Calculated ionisation energy, minimum direct gap and electron affinity of films with (110) faces that contain nitrogen

For 10 films with (110) faces that contain nitrogen, we worked out the ionisation energy, minimum direct gap and electron affinity. The method was PBE, and the program was CP2K. The table shows the values. The structures used here come from an earlier relaxation with PBEsol.

```
crystal	crystal structure	film	ionisation energy (eV)	minimum direct gap (eV)	electron affinity (eV)
YScN2(110)	P4/mmm	4.7 Å	2.7	0.345	2.4
Sc3Al2N5(110)	I4/mmm	8.7 Å	3.6	0.923	2.7
YAl2N3(110)	Cmc2_1	15.0 Å	3.7	2.196	1.5
Sc3In2N5(110)	I4/mmm	9.1 Å	4.1	1.129	3.0
ScAlIn2N4(110)	–	9 Å, Al at the surface	4.3	0.849	4.1
Ti2N2O(110)	Cmc2_1	15.4 Å	4.6	2.109	2.6
Ga5In2N7(110)	–	11 Å, In at the surface	4.7	0.271	4.4
Al5P3N2(110)	–	10 Å, N at the surface	4.8	0.388	4.6
AlN(110)	zinc blende	7.7 Å	5.5	2.623	3.2
GaN(110)	zinc blende	6.4 Å	5.8	1.798	4.2
```

Crystals with a higher ionisation energy mostly have a larger electron affinity as well. This is a trend, not a strict rule. Ti2N2O(110) does not fit the trend when compared with Sc3In2N5(110). It has the higher ionisation energy of the two (4.6 eV and 4.1 eV). However, its electron affinity is smaller (2.6 eV and 3.0 eV).

GaN(110) has the highest ionisation energy in the table, at 5.8 eV. YScN2(110) has the lowest ionisation energy, at 2.7 eV. 4 crystals in the table contain scandium. Their mean ionisation energy is 3.7 eV. The other crystals have a mean ionisation energy of 4.8 eV.